## Oxygen vacancies in crystals that contain oxygen compared by defect formation energy and gap between filled and empty levels

Calculations with PBEsol in GPAW give the defect formation energy and gap between filled and empty levels shown here. The set holds 10 oxygen vacancies in crystals that contain oxygen.

```
crystal,crystal structure,defect,defect formation energy (eV),gap between filled and empty levels (eV)
ZrTiPb2O6,Pmm2,"O vacancy (next to 1 Zr), cell of 29 atoms",5.0,0.531
NaSbO2,C2/c,"O vacancy, cell of 31 atoms",3.7,0.695
SrTiO3,I4/mcm,"O vacancy (6-fold site), cell of 39 atoms",5.3,0.000
MgZn4CdO6,Pmm2,"O vacancy (next to 1 Mg and 3 Zn), cell of 23 atoms",4.3,0.754
HfTiAl4O10,Amm2,"O vacancy (next to 3 Al and 1 Ti), cell of 47 atoms",6.4,0.686
Mg2SiGeO6,R3,"O vacancy (site 2 of 2), cell of 39 atoms",5.9,2.868
Ta3NbO10,Amm2,"O vacancy (site 5 of 6), cell of 27 atoms",6.0,0.670
Hf3TiO8,I-42m,"O vacancy (4-fold site), cell of 23 atoms",5.7,0.475
HfTiO4,P2_1,"O vacancy (site 1 of 4), cell of 23 atoms",5.6,0.283
PbTiO3,P4mm,"O vacancy (next to 2 Ti), cell of 29 atoms",4.9,0.200
```

Gap between filled and empty levels and defect formation energy do not follow each other in any clear way in this set. Of all the crystals here, the O vacancy in Mg2SiGeO6 has the largest gap between filled and empty levels. Its value is 2.868 eV. The smallest gap between filled and empty levels is that of the O vacancy in SrTiO3, 0.000 eV. The defects are neutral. Their energies are for atoms exchanged with the pure elements.